For this report I calculated the band gaps of 12 crystals that contain arsenic with HSE06, using VASP, and the results are collected in the table. The crystal structures used here had already been relaxed with r2SCAN. The mean atomic mass in the table is not a result of my calculations. It follows directly from the formula of each crystal.

```
crystal       structure  mean atomic mass (u)  band gap (eV)
SrCa2As2          P-3m1                 63.52            2.2
Mg2Ge2AsP3           C2                 45.21            2.1
AlInAsP            P3m1                 61.92            1.6
ZnSiSbAs     I2_12_12_1                 72.54            1.0
ZnAs               Pbca                 70.15            0.9
Al2Ga2Sb3As          Pm                 79.20            0.9
PtAs2              Pa-3                114.97            0.6
AlGaSbAs             Pm                 73.35            0.5
SiSnAs2           I-42d                 74.16            0.0
WAs2             Cmc2_1                111.23            0.0
ZnCdPb2As4          I-4                111.48            0.0
In2SbAs          P4/mmm                106.58            0.0
```

The mean atomic mass and the band gap mostly move in opposite directions: when the mean atomic mass is higher, the band gap is usually smaller. An example that breaks the pattern is PtAs2 compared with SiSnAs2. Its mean atomic mass (114.97 u) is higher than that of SiSnAs2 (74.16 u), and still its band gap (0.6 eV) is larger than the 0.0 eV of SiSnAs2.